The table holds 7 crystals of three elements. It lists their maximum atomic spin moments. VASP 6.6.1 was used to compute these with LAK. Before these calculations, the structures had been relaxed with PBE. The mean atomic mass does not come from the calculations. The formula fixes it.

| crystal | structure | max. spin moment of an atom (μB) | mean atomic mass (u) |
|---|---|---|---|
| CoAg2Au | Pmm2 | 2.116 | 117.91 |
| TiTaO4 | Cmmm | 0.564 | 48.80 |
| LiFeAs | P4/nmm | 2.823 | 45.90 |
| BeFeNi2 | P4/mmm | 3.076 | 45.56 |
| MnGeN2 | P3m1 | 4.032 | 38.90 |
| MnFe2O4 | spinel | 4.017 | 32.95 |
| MnSO4 | Cmcm | 4.605 | 25.17 |

The maximum atomic spin moment ranges from 0.564 μB to 4.605 μB. The low end is TiTaO4. The high end is MnSO4. The maximum atomic spin moment mostly falls as the mean atomic mass grows. A few crystals may break this pattern. CoAg2Au and TiTaO4 go against this tendency. CoAg2Au has the higher mean atomic mass, 117.91 u against 48.80 u. Yet its maximum atomic spin moment is larger, 2.116 μB against 0.564 μB.